# Films that contain cobalt: calculated density of states near the Fermi level and work function

Using GPAW 26.7.0, we computed the density of states near the Fermi level and work function of 17 films that contain cobalt at the PBEsol level. The results are listed in the table.

| crystal | crystal structure | film | DOS within 0.2 eV of the Fermi level (states/eV per atom) | work function (eV) |
|---|---|---|---|---|
| MnCoB4(110) | Pmm2 | 9.4 Å | 0.39 | 5.263 |
| Co4AsP3(001) | – | 11 Å, As at the surface | 0.46 | 4.847 |
| CoCuSi4(11-20) | R-3m | 5.8 Å | 0.52 | 5.004 |
| Al4CoRu(11-20) | R-3m | 8.1 Å | 0.61 | 4.531 |
| CoCuSi2(010) | Pmc2_1 | 5.6 Å | 0.64 | 4.149 |
| MnCoP(010) | Pnma | 6.8 Å | 0.67 | 4.663 |
| AlGaCo2(110) | – | 8 Å, Ga at the surface | 0.73 | 4.968 |
| HfGaCo2(110) | – | 9 Å, Ga at the surface | 0.74 | 4.655 |
| ScCoSn(110) | Fmmm | 4.6 Å | 0.81 | 3.757 |
| ScCoSi(010) | Pnma | 4.0 Å | 0.91 | 3.429 |
| CoCu(100) | C2/m | 8.1 Å | 0.94 | 5.001 |
| FeCoNi2(110) | Pmmm | 4.0 Å | 1.02 | 5.131 |
| Fe5Co3Ru2(110) | – | 10 Å, Ru at the surface | 1.04 | 5.140 |
| KCo2SbAs(100) | I4mm | 5.7 Å | 1.08 | 3.451 |
| FeCo(11-20) | WC type | 3.6 Å | 1.14 | 4.272 |
| Fe2Co4Pd3(001) | – | 12 Å, Fe at the surface | 1.23 | 3.968 |
| Co2PtIr(001) | – | 9 Å, Ir at the surface | 1.40 | 5.319 |

The work function ranges from 3.429 eV for ScCoSi(010) to 5.319 eV for Co2PtIr(001). The density of states near the Fermi level does not follow the work function in any clear way across the table. The work function of CoCuSi4(11-20) (5.004 eV) is close to that of CoCu(100) (5.001 eV), while the density of states near the Fermi level of CoCuSi4(11-20) (0.52 states/eV per atom) departs clearly from that of CoCu(100) (0.94 states/eV per atom).